Here you will find 10 films with (110) faces, each with its electron affinity and band gap as calculated in CP2K at the LDA level. Before these calculations, all structures had been relaxed with PBEsol.

| crystal | crystal structure | film | electron affinity (eV) | band gap (eV) |
|---|---|---|---|---|
| AgAsPI(110) | Pmm2 | 5.5 Å | 4.77 | 0.28 |
| InCuSe2(110) | I-42d | 12.2 Å | 4.70 | 0.40 |
| InAs(110) | zinc blende | 10.8 Å | 4.36 | 0.58 |
| ScP(110) | rock salt | 3.7 Å | 4.27 | 0.65 |
| Pb3SeS2(110) | I4/mmm | 11.9 Å | 3.70 | 0.96 |
| Ge(110) | Ia-3 | 7.4 Å, H-capped | 3.58 | 0.59 |
| Si(110) | C2/m | 10.2 Å, H-capped | 3.45 | 1.38 |
| CsBrF(110) | I4/mmm | 9.1 Å | 3.37 | 2.49 |
| Sc3AlInN5(110) | I4mm | 6.7 Å | 3.26 | 0.96 |
| LaSO(110) | Cmce | 8.0 Å | 1.90 | 1.81 |

The electron affinity ranges from 1.90 eV for LaSO(110) up to 4.77 eV for AgAsPI(110). The electron affinity mostly falls as the band gap rises. Si(110) does not fit this tendency. Its band gap is larger than that of Sc3AlInN5(110) (1.38 eV against 0.96 eV), yet its electron affinity is larger (3.45 eV against 3.26 eV).